Point defects in crystals that contain magnesium compared by substitution energy, distance to the site's neighbours and change in volume per atom

Listed below are 15 point defects in crystals that contain magnesium, each with its substitution energy, distance to the site's neighbours and change in volume per atom, all calculated with SevenNet-l3i5 as implemented in SevenNet.

```
crystal,crystal structure,defect,substitution energy (eV),mean distance to neighbours (Å),change in volume (%)
MgHgTeSe,R3m,"Cu-doped, cell of 28 atoms",0.23,2.509,-2.9
MgCu2,cubic Laves,"Ni-doped, cell of 24 atoms",-0.20,2.468,-0.8
Mg,hcp,"Li-doped, cell of 36 atoms",-0.09,3.166,-0.5
MgZnSn2O6,R3,"Cu-doped, cell of 40 atoms",2.27,2.066,0.0
MgB2,P6/mmm,"Ag-doped, cell of 72 atoms",1.84,2.543,0.5
Mg2Zn2Hg3Te7,Cm,"Ga-doped, cell of 28 atoms",0.36,2.728,0.6
MgGeN2,R-3m,"C-doped, cell of 28 atoms",2.44,2.139,0.8
Mg2MnSe3,Immm,"Sb-doped, cell of 36 atoms",2.40,2.804,1.6
MgNi4S8,R-3m,"Cu-doped, cell of 26 atoms",0.45,2.378,1.8
SrMg2N2,P-3m1,"C-doped, cell of 30 atoms",3.29,2.300,2.0
Mg3CdO4,P4/mmm,"F-doped, −1% biaxial strain in the (001) plane, cell of 32 atoms",0.45,2.328,2.3
MgZnGe2O6,R3,"Cd-doped, cell of 40 atoms",3.90,2.276,2.4
MgTi2O5,Cmcm,"Se-doped, cell of 48 atoms",5.65,2.501,2.8
Mg4ZnO5,R-3m,"Cl-doped, cell of 40 atoms",4.66,2.372,4.0
MgO,rock salt,"P-doped, cell of 32 atoms",7.32,2.318,5.9
```

The change in volume per atom ranges from −2.9 % for Cu-doped MgHgTeSe to 5.9 % for P-doped MgO. A higher substitution energy is, for the most part, accompanied by a larger change in volume per atom. One departure concerns C-doped MgGeN2 and F-doped Mg3CdO4. With a substitution energy of 2.44 eV, C-doped MgGeN2 exceeds F-doped Mg3CdO4 (0.45 eV), while its change in volume per atom, at 0.8 %, is smaller than that of F-doped Mg3CdO4, at 2.3 %. A mean change in volume per atom of 2.9 % is found for the 6 crystals that contain oxygen, as against 0.3 % for the rest of the table. These defects are neutral. In each case the energy is for atoms exchanged with the pure elements.